Computed effective electron mass and formation energy for crystals that contain cadmium

We calculate effective electron mass and formation energy for 8 crystals that contain cadmium with PBEsol, running VASP, and list the results below.

| crystal | structure | electron mass (mₑ) | formation energy (eV/atom) |
|---|---|---|---|
| Cd8Te6SeS | Cm | 0.06 | −0.41 |
| ZnCd3Se4 | P3m1 | 0.06 | −0.56 |
| Cd5SeS4 | R3m | 0.10 | −0.60 |
| BeCdSeS | R3m | 0.18 | −0.68 |
| CdZnS2 | P3m1 | 0.14 | −0.69 |
| MnCdC2O6 | R-3 | 0.79 | −1.45 |
| ZnCdC2O6 | R32 | 0.70 | −1.46 |
| CdSi2GeO7 | C2 | 0.36 | −2.22 |

- The formation energy and the effective electron mass tend to move in opposite directions: a higher formation energy usually comes with a smaller effective electron mass.
- Compare MnCdC2O6 with CdSi2GeO7: the formation energy of MnCdC2O6 is higher (−1.45 eV/atom against −2.22 eV/atom), and still its effective electron mass is larger, at 0.79 mₑ against 0.36 mₑ.
- Among these crystals, Cd8Te6SeS shows the highest formation energy (−0.41 eV/atom), while CdSi2GeO7 shows the lowest (−2.22 eV/atom).
- For the 3 entries that contain oxygen, the mean formation energy comes to −1.71 eV/atom. The other entries give −0.59 eV/atom.